Minimum direct gap, electron affinity and ionisation energy for sheets that contain sulfur

We calculated the minimum direct gap, electron affinity and ionisation energy of 10 sheets that contain sulfur with LDA, using PySCF 2.15.1, and the results are listed below. Structure relaxation was done beforehand, using r2SCAN+D3(BJ).

```
crystal,form,minimum direct gap (eV),electron affinity (eV),ionisation energy (eV)
SnS2,2 layers,1.650,5.6,6.931
WS2,4 layers,1.849,3.9,5.058
Sb2S3,2 layers,1.274,4.4,5.550
W2MoS6,single layer,1.711,4.3,6.024
WMoTe2S2,3 layers,1.248,4.0,4.989
WSeS,single layer,1.784,3.6,5.366
ZrS2,2 layers,1.541,5.6,6.678
WMoS4,2 layers,1.706,4.2,5.418
WS3,2 layers,1.160,4.6,5.741
As2S3,single layer,2.389,3.6,5.792
```

If you compare pairs of crystals, the one with the larger electron affinity mostly has the smaller minimum direct gap. Compare SnS2 with WMoTe2S2: SnS2 has a larger electron affinity (5.6 eV versus 4.0 eV), and still its minimum direct gap of 1.650 eV is larger than the 1.248 eV of WMoTe2S2.